### Table of outward shift of the neighbours, defect formation energy and maximum shift of a host atom for oxygen vacancies

Below are outward shift of the neighbours, defect formation energy and maximum shift of a host atom for 16 oxygen vacancies. They come from calculations with MACE-MPA-0+D3(BJ), carried out in MACE.

| crystal | crystal structure | defect | mean outward shift of neighbours (Å) | defect formation energy (eV) | max. shift of a host atom (Å) |
|---|---|---|---|---|---|
| MgZnSi2O6 | R3 | O vacancy (next to 2 Si and 1 Zn), cell of 39 atoms | −0.117 | 6.459 | 0.61 |
| Mg3ZnO4 | P4/mmm | O vacancy (site 3 of 3), +1.6% biaxial strain in the (001) plane, cell of 31 atoms | −0.042 | 6.153 | 0.31 |
| BaLaAlO4 | I4mm | O vacancy (site 1 of 3), cell of 34 atoms | 0.206 | 6.000 | 0.21 |
| MgZn2O3 | Cmc2_1 | O vacancy (site 2 of 3), cell of 23 atoms | −0.156 | 5.408 | 0.32 |
| MgZnO2 | Pmc2_1 | O vacancy (site 2 of 2), cell of 31 atoms | −0.177 | 5.370 | 0.34 |
| Si2GeSnO8 | Cmm2 | O vacancy (next to 1 Ge, 1 Si and 1 Sn), cell of 23 atoms | −0.069 | 5.189 | 0.47 |
| ZnSiO3 | Imm2 | O vacancy (site 2 of 4), cell of 29 atoms | −0.030 | 4.974 | 0.33 |
| K2TaNbO6 | P4/mmm | O vacancy (next to 2 Nb), cell of 29 atoms | 0.126 | 4.885 | 0.14 |
| CaZn5O6 | P3m1 | O vacancy (site 2 of 6), cell of 35 atoms | −0.222 | 4.463 | 0.40 |
| ScInO3 | R32 | O vacancy (site 1 of 2), cell of 39 atoms | −0.049 | 4.389 | 0.28 |
| InCuO2 | P6_3/mmc | O vacancy, cell of 31 atoms | −0.580 | 4.382 | 0.58 |
| MgZn4O5 | R3m | O vacancy (site 1 of 5), cell of 29 atoms | −0.242 | 4.321 | 0.35 |
| Ga2CdO4 | spinel | O vacancy, cell of 27 atoms | −0.094 | 4.314 | 0.60 |
| Ba2TiSnO6 | Amm2 | O vacancy (next to 1 Sn and 1 Ti), cell of 39 atoms | 0.097 | 4.058 | 0.21 |
| CdH2O2 | P-3m1 | O vacancy, +1% biaxial strain in the (0001) plane, cell of 44 atoms | −1.140 | 3.927 | 1.14 |
| KPH2SO3 | Cm | O vacancy (next to 1 H), cell of 31 atoms | −0.911 | 3.849 | 0.95 |

Broadly, a larger maximum shift of a host atom comes with a smaller outward shift of the neighbours in this table, although the pattern is not strict. Compare the O vacancy in MgZnSi2O6 and the O vacancy in MgZn4O5: maximum shift of a host atom 0.61 Å and 0.35 Å, outward shift of the neighbours −0.117 Å and −0.242 Å. Here the crystal with the larger maximum shift of a host atom has the larger outward shift of the neighbours, against the trend. Comparing the O vacancy in Si2GeSnO8 with the O vacancy in MgZn2O3 gives one more exception. The outward shift of the neighbours of the O vacancy in Si2GeSnO8 is larger than that of the O vacancy in MgZn2O3 (−0.069 Å and −0.156 Å), even though the O vacancy in Si2GeSnO8 has the larger maximum shift of a host atom (0.47 Å and 0.32 Å). The outward shift of the neighbours is largest for the O vacancy in BaLaAlO4, with 0.206 Å, and smallest for the O vacancy in CdH2O2, with −1.140 Å. The defects are neutral, and their energies are for atoms exchanged with the pure elements.